**On the volume per atom, density and formation energy of crystals of three elements**

The following table lists 7 crystals of three elements together with their volume per atom, density and formation energy, values that were obtained from LDA calculations carried out in VASP. The column of mean atomic masses stands apart from the rest, as these values follow from the formula rather than from the calculations.

```
crystal            mean atomic mass (u)  volume per atom (Å³)  density (g/cm³)  formation energy (eV/atom)
Ga7InAs8 (P3m1)                      75                 22.74             5.49                     −0.2812
YTaO4 (P-4m2)                        56                 10.97             8.42                     −3.5050
TiVGe2 (P-6m2)                       61                 14.47             7.00                     −0.3658
Ta2SiC (Pmm2)                       100                 14.01            11.91                     −0.1902
Ti2SiN (P6_3/mmc)                    34                 11.79             4.85                     −1.5109
Ta4Al11Rh (C222)                     70                 15.21             7.67                     −0.3450
Mg6TeSe5 (R3)                        56                 26.47             3.49                     −1.1699
```

On the whole, crystals with a higher formation energy also tend to have a higher mean atomic mass, although the tendency is not without exceptions. An exception can be seen in Ti2SiN compared with YTaO4, since Ti2SiN has a higher formation energy (−1.5109 eV/atom as opposed to −3.5050 eV/atom) but a lower mean atomic mass (34 u as opposed to 56 u). Of all the crystals listed, Ta2SiC shows the highest formation energy (−0.1902 eV/atom), while the lowest formation energy belongs to YTaO4 (−3.5050 eV/atom). LDA usually gives volumes slightly smaller than measured, and so densities that are slightly too high.